The table lists the longitudinal speed of sound and Debye temperature of 7 crystals of four elements, calculated with MACE-MPA-0 in MACE.

| crystal | longitudinal speed of sound (km/s) | elastic Debye temperature (K) |
|---|---|---|
| ZrHfTi4N6 (C2) | 7.694 | 647.9 |
| TiNbAsC (P4/mmm) | 6.905 | 512.9 |
| BaCaRu2O6 (Fm-3m) | 6.287 | 432.5 |
| Hf6NbVN8 (P2/m) | 5.866 | 462.5 |
| HfTiMo2O8 (P2) | 5.834 | 343.1 |
| Zr2HfTaO8 (C222) | 5.351 | 288.6 |
| MnZnSeS (Cm) | 4.175 | 239.7 |

ZrHfTi4N6 has the highest longitudinal speed of sound in the table, 7.694 km/s, and MnZnSeS has the lowest, 4.175 km/s. As a tendency, the longitudinal speed of sound increases with the Debye temperature, so crystals with a higher Debye temperature mostly show a higher longitudinal speed of sound. An exception is Hf6NbVN8, whose Debye temperature of 462.5 K is higher than that of BaCaRu2O6 (432.5 K), while its longitudinal speed of sound, 5.866 km/s, is lower than that of BaCaRu2O6, 6.287 km/s. Taking the 3 crystals that contain titanium separately, their mean longitudinal speed of sound is 6.811 km/s, compared with 5.420 km/s for the remaining crystals.